PBEsol calculations in SIESTA gave the ionisation energy and electron affinity listed here for 8 films that contain barium. Relaxation of the structures had been done with PBE, ahead of the calculations listed here.

```
crystal            crystal structure                     film  ionisation energy (eV)  electron affinity (eV)
Ba2ZnMoO6(110)                 Fm-3m                    8.7 Å                     5.2                    3.61
Ba2LaTaO6(010)                  C2/m                    9.2 Å                     4.7                    2.42
BaRu2As2(101)                 I4/mmm                    4.0 Å                     4.0                    3.92
BaMnO3(11-20)               P6_3/mmc                    5.8 Å                     3.8                    3.53
BaSrS2(001)                        –  12 Å, Ba at the surface                     3.4                    1.17
Ba2AgAuBi2(11-20)              P-6m2                    5.0 Å                     3.3                    2.39
Ba3ZnP2S(110)                 P4/mmm                    6.6 Å                     2.8                    1.91
Ba2PdO3(100)                    Immm                    3.9 Å                     1.4                    0.86
```

Of the crystals listed, BaRu2As2(101) had the largest electron affinity, 3.92 eV, and Ba2PdO3(100) the smallest electron affinity, 0.86 eV. In most pairs of crystals, the one with the larger electron affinity also had the higher ionisation energy. Against this tendency, BaRu2As2(101) had a larger electron affinity than Ba2ZnMoO6(110) (3.92 eV and 3.61 eV) but a lower ionisation energy (4.0 eV and 5.2 eV).